# The density of states near the Fermi level and work function of films with (001) faces

For 19 films with (001) faces, we calculated the density of states near the Fermi level and work function with WC, using SIESTA, and gathered the results in the table. The crystal structures were relaxed beforehand with PBE, a different method from the one used for these values.

```
crystal          crystal structure                    film  DOS within 0.2 eV of the Fermi level (states/eV per atom)  work function (eV)
Ti2Ag(001)                  I4/mmm                   6.0 Å                                                      2.323               3.487
AlCo(001)                    P2_13                  11.5 Å                                                      1.156               4.393
Ni3Te2(001)                 P2_1/m                  15.2 Å                                                      0.889               4.450
ScAu2(001)                  I4/mmm                   8.8 Å                                                      0.855               4.463
HfNbO4(001)                 I4_1/a                   5.2 Å                                                      0.822               3.688
NiS2(001)                     Pnma                   8.3 Å                                                      0.677               4.976
MnFe2CoNi2(001)               P2/m                  12.2 Å                                                      0.662               4.717
TiTa2Si6(001)                 C222                  13.2 Å                                                      0.598               4.046
In2Ni3Sb2(001)                C2/m                  15.4 Å                                                      0.581               4.337
PtSn4(001)                    Ccce                   6.5 Å                                                      0.517               4.123
Ti3CN2(001)                   Immm                   9.1 Å                                                      0.494               2.769
NiSi(001)                     Pnma                   8.4 Å                                                      0.471               4.335
W2MoSi6(001)                  C2/m                  13.4 Å                                                      0.414               3.898
WSiGe(001)                    C2/m                  18.3 Å                                                      0.370               4.798
PtSi(001)                     Pnma                  14.9 Å                                                      0.362               4.731
ScHf4N5(001)                  I4/m                   9.0 Å                                                      0.295               1.890
PdSi(001)                    P2_13                   4.9 Å                                                      0.286               4.701
ZrTiC2(001)                      –  9 Å, Zr at the surface                                                      0.210               3.426
TiC(001)                         –  9 Å, Ti at the surface                                                      0.172               4.375
```

Ti2Ag(001) has the highest density of states near the Fermi level in the table, at 2.323 states/eV per atom, and TiC(001) the lowest, at 0.172 states/eV per atom. Sorting the crystals by density of states near the Fermi level does not bring any clear order to their work functions.